# A survey of density of states near the Fermi level, transverse speed of sound and Poisson's ratio in crystals that contain platinum

Listed below are 13 crystals that contain platinum together with their density of states near the Fermi level, transverse speed of sound and Poisson's ratio, as calculated with HSE06 in the unnamed plane-wave code. Only the mean atomic mass is not a calculated quantity here. It is determined by the chemical formula.

| crystal | structure | DOS within 0.2 eV of the Fermi level (states/eV per atom) | transverse speed of sound (km/s) | Poisson's ratio | mean atomic mass (u) |
|---|---|---|---|---|---|
| Co3Pt | Cu3Au type | 0.33 | 2.63 | 0.189 | 92.97 |
| NiPt2Sn | P4/mmm | 0.20 | 2.29 | 0.329 | 141.89 |
| NiPtSi2 | Pmn2_1 | 0.23 | 2.92 | 0.310 | 77.49 |
| Al4Ni3Pt | Cmmm | 0.28 | 2.51 | 0.370 | 59.89 |
| VPt2 | Immm | 0.49 | 2.67 | 0.309 | 147.03 |
| Pt4Mo | I4/m | 0.65 | 2.45 | 0.325 | 175.25 |
| CoPtH6 | R-3 | 0.06 | 2.03 | 0.239 | 32.51 |
| Ta3Pt | Pm-3n | 0.91 | 2.56 | 0.294 | 184.48 |
| PtRhSi | half-Heusler | 0.26 | 2.64 | 0.339 | 108.69 |
| Pt3Re | I4/mmm | 0.49 | 2.68 | 0.296 | 192.86 |
| Nb2PtSi2 | Immm | 0.27 | 3.49 | 0.279 | 87.41 |
| CoPtSi | half-Heusler | 0.30 | 2.74 | 0.327 | 94.03 |
| PtSi2 | Pnnm | 0.26 | 3.13 | 0.285 | 83.75 |

In this table, the transverse speed of sound and the Poisson's ratio show no clear relation to each other. In this set, no crystal exceeds Nb2PtSi2 in transverse speed of sound (3.49 km/s), and none falls below CoPtH6 (2.03 km/s).